Computed shear modulus, density and maximum zone-centre phonon frequency without LO shift of crystals that contain ruthenium

For 11 crystals that contain ruthenium, the shear modulus, density and maximum zone-centre phonon frequency without LO shift given here were computed at the SevenNet-l3i5 level using SevenNet.

```
crystal	structure	shear modulus (GPa)	density (g/cm³)	max. phonon at Γ, no LO shift (cm⁻¹)
NbRuO4	Cmmm	71.15	6.21	653.27
HfRuSn2O6	C2/m	49.06	7.79	719.78
Ru4GeC3	R3m	20.52	8.00	654.17
PdRuSi2	P2_1	44.39	8.08	339.04
Al2Cu3Ru3	R-3m	27.77	8.37	294.62
NbIr2RuO8	Imm2	65.39	8.68	721.18
NiRuGe2	P2_1	37.92	9.07	279.71
NiRu5Si3Ge3	Imm2	23.21	9.09	286.13
Co7Ru	P4/mmm	81.73	9.56	269.55
Co3RhRu4	Pmm2	73.71	10.98	296.89
GaRu6Sn	P-6m2	15.61	11.12	217.47
```

The highest density in the table belongs to GaRu6Sn (11.12 g/cm³), and the lowest to NbRuO4 (6.21 g/cm³). In general, the maximum zone-centre phonon frequency without LO shift falls as the density rises, though not in every case.

One departure concerns NbIr2RuO8 and NbRuO4. The density is 8.68 g/cm³ for NbIr2RuO8 and 6.21 g/cm³ for NbRuO4, while the maximum zone-centre phonon frequency without LO shift is 721.18 cm⁻¹ and 653.27 cm⁻¹ respectively, so the maximum zone-centre phonon frequency without LO shift of NbIr2RuO8 is higher despite the higher density. Ru4GeC3 and PdRuSi2 have nearly the same density (8.00 g/cm³ and 8.08 g/cm³) but clearly different maximum zone-centre phonon frequencies without LO shift (654.17 cm⁻¹ and 339.04 cm⁻¹). Not every crystal considered here is necessarily one that can be made, and calculations of this kind do not settle the question. Some exist only on paper.